This table covers 14 films that contain thorium. Listed are work function, density of states near the Fermi level, surface energy and mean nearest-neighbour distance, calculated at the r2SCAN level with the unnamed code.

| crystal | crystal structure | film | work function (eV) | DOS within 0.2 eV of the Fermi level (states/eV per atom) | surface energy (J/m²) | mean nearest-neighbour distance (Å) |
|---|---|---|---|---|---|---|
| ThReB4(010) | Cmmm | 4.8 Å | 3.3 | 0.773 | 2.5 | 2.035 |
| ThOs2Si2(100) | I4/mmm | 6.3 Å | 4.3 | 0.808 | 2.5 | 2.525 |
| ThRu2Ge2(100) | I4/mmm | 8.5 Å | 4.2 | 0.637 | 1.9 | 2.549 |
| Th3Si2(101) | P4/mbm | 7.3 Å | 3.2 | 0.840 | 1.6 | 2.800 |
| ThAlRh(10-10) | P-62m | 12.3 Å | 2.8 | 0.633 | 1.5 | 2.729 |
| ThAl2(11-20) | P6/mmm | 11.0 Å | 4.1 | 0.583 | 1.5 | 2.797 |
| ThInNi(10-10) | P-62m | 18.8 Å | 3.1 | 0.617 | 1.5 | 2.799 |
| ThPd(001) | Pnma | 5.8 Å | 2.9 | 1.373 | 1.4 | 2.825 |
| ThS(110) | rock salt | 10.0 Å | 3.0 | 0.878 | 1.3 | 2.830 |
| Th2Cu(101) | I4/mcm | 8.9 Å | 3.2 | 1.225 | 1.3 | 2.902 |
| ThCu2(10-11) | P6/mmm | 10.1 Å | 3.1 | 0.786 | 1.3 | 2.626 |
| ThBi2(100) | P4/nmm | 6.8 Å | 4.0 | 0.848 | 1.0 | 3.231 |
| Th3Na(111) | Cu3Au type | 5.7 Å | 3.5 | 1.535 | 0.8 | 3.364 |
| ThSb(001) | rock salt | 15.7 Å | 3.4 | 0.614 | 0.7 | 3.137 |

In this table, work function and surface energy show no clear relation. ThOs2Si2(100) has the largest work function, 4.3 eV, and ThAlRh(10-10) the smallest, 2.8 eV.